## A computational survey of mean nearest-neighbour distance, elastic constant C13 and elastic constant C11 in crystals of space group P4/mmm that contain nitrogen

For 7 crystals of space group P4/mmm that contain nitrogen, the table lists the mean nearest-neighbour distance, elastic constant C13 and elastic constant C11 as computed with LDA. I ran all calculations in SIESTA.

| crystal | mean nearest-neighbour distance (Å) | C13 (GPa) | C11 (GPa) |
|---|---|---|---|
| ScGaN2 | 2.17 | 135 | 457 |
| ScBN2 | 2.07 | 145 | 492 |
| ScInN2 | 2.26 | 130 | 399 |
| YInN2 | 2.37 | 100 | 332 |
| Ca2MgAsN | 2.40 | 37 | 177 |
| ZrTiN2 | 2.19 | 114 | 521 |
| ScAlN2 | 2.13 | 135 | 517 |

Of all entries, Ca2MgAsN has the largest mean nearest-neighbour distance (2.40 Å) and ScBN2 the smallest (2.07 Å). Crystals with a larger mean nearest-neighbour distance tend to have a lower elastic constant C13. An exception is found for ScInN2 and ZrTiN2: the mean nearest-neighbour distance of ScInN2 is larger (2.26 Å against 2.19 Å), yet its elastic constant C13 is higher (130 GPa against 114 GPa).